**Crystals of four elements: formation energy, bulk modulus, elastic constant C13 and longitudinal speed of sound**

The table lists 13 crystals of four elements with their formation energy, bulk modulus, elastic constant C13 and longitudinal speed of sound. Every value comes from my PET-OMAD-S calculations in UPET.

```
crystal       structure  formation energy (eV/atom)  bulk modulus (GPa)  C13 (GPa)  longitudinal speed of sound (km/s)
SrHfB4C4           P4/m                       -0.24              183.84       53.5                               7.636
YSc4In2N7           R3m                       -1.39              186.17       95.2                               7.569
Zr3Hf3Al6C10      P-3m1                       -0.61              195.42       96.8                               7.521
MgIn2GeN4           I-4                       -0.34              141.04      114.4                               6.224
TiRuWC            P-6m2                       -0.38              261.80      169.8                               5.788
Hf5TaCN5           P3m1                       -1.67              261.46      193.9                               5.726
Mg8TeSe4S3         R-3m                       -1.25               64.09       37.2                               5.598
ZnCu2GeS4         I-42m                       -0.49               82.37       69.1                               5.298
Mg8Te3Se4S         R-3m                       -1.08               58.67       35.8                               4.967
Al6GaBSb8         P-42m                       -0.01               54.67       41.4                               4.509
GaIn3As3P           R3m                       -0.19               58.38       34.5                               4.226
MgCdHgTe3          P3m1                       -0.44               37.47       27.0                               2.937
Hg6Te3Se2S         P3m1                       -0.14               44.86       31.5                               2.785
```

There is a loose tendency for crystals with a higher longitudinal speed of sound to have a higher bulk modulus too. I'd point out SrHfB4C4 and TiRuWC as a counterexample. SrHfB4C4 has a longitudinal speed of sound of 7.636 km/s and TiRuWC one of 5.788 km/s, while their bulk moduli are 183.84 GPa and 261.80 GPa, so the bulk modulus of SrHfB4C4 is lower. Among the 4 crystals that contain tellurium, the mean longitudinal speed of sound is 4.072 km/s, compared with 6.055 km/s for the remaining ones. I get the highest longitudinal speed of sound for SrHfB4C4 (7.636 km/s) and the lowest longitudinal speed of sound for Hg6Te3Se2S (2.785 km/s).